The distance to the site's neighbours and maximum gap near the Fermi level of palladium-doped crystals

The table lists the distance to the site's neighbours and maximum gap near the Fermi level of 7 palladium-doped crystals. All values were calculated with PBEsol in VASP 6.6.1.

```
crystal,crystal structure,defect,mean distance to neighbours (Å),max. gap near the Fermi level (eV)
ScInCu2O4,P2/m,"Pd-doped, cell of 32 atoms",1.9990,0.653
Cs2PtC2,P-3m1,"Pd-doped, cell of 30 atoms",1.9825,1.210
LaAlO3,R-3c,"Pd-doped, cell of 40 atoms",2.0431,1.764
Rb2PtCl4,P4/mmm,"Pd-doped, cell of 28 atoms",2.2948,1.537
TiO2,Pbcn,"Pd-doped, cell of 24 atoms",1.9862,1.221
HfO2,I4_1/amd,"Pd-doped, −0.5% biaxial strain in the (001) plane, cell of 30 atoms",2.0053,2.116
BaSi2,Pnma,"Pd-doped, cell of 24 atoms",2.5287,0.342
```

Between maximum gap near the Fermi level and distance to the site's neighbours, no clear connection appears in this table. Of all entries, the maximum gap near the Fermi level of Pd-doped HfO2 is largest (2.116 eV). That of Pd-doped BaSi2 is smallest (0.342 eV).